MACE-MPA-0+D3(BJ) calculations in MACE supplied the mean nearest-neighbour distance and density of the 10 crystals that contain tungsten in the following table. Mean atomic masses were obtained from the formulae rather than computed.

```
crystal,structure,mean atomic mass (u),mean nearest-neighbour distance (Å),density (g/cm³)
W2MoSi6,C222,70.24,2.5265,8.9
W3MoTe3Se5,Pm,118.76,2.5787,8.9
W2SeS3,P3m1,90.47,2.4295,8.1
W3MoS8,Imm2,75.33,2.4063,7.0
WMoS4,Cm,68.01,2.4067,6.4
W4SeS7,P3m1,86.56,2.4188,7.9
ZrHfW2N4O4,Cm,63.12,1.9739,7.3
WMoS4,P-3m1,68.01,2.4087,6.3
WSeS,Imm2,98.29,2.4531,8.4
W4Se5S3,P3m1,102.20,2.4853,8.7
```

On the whole, the mean nearest-neighbour distance is larger where the density is higher. The tendency fails for ZrHfW2N4O4 relative to WMoS4 (P-3m1): the density is higher for ZrHfW2N4O4 (7.3 g/cm³, as against 6.3 g/cm³), whereas the mean nearest-neighbour distance is smaller (1.9739 Å, as against 2.4087 Å). The largest mean nearest-neighbour distance belongs to W3MoTe3Se5 (2.5787 Å) and the smallest to ZrHfW2N4O4 (1.9739 Å).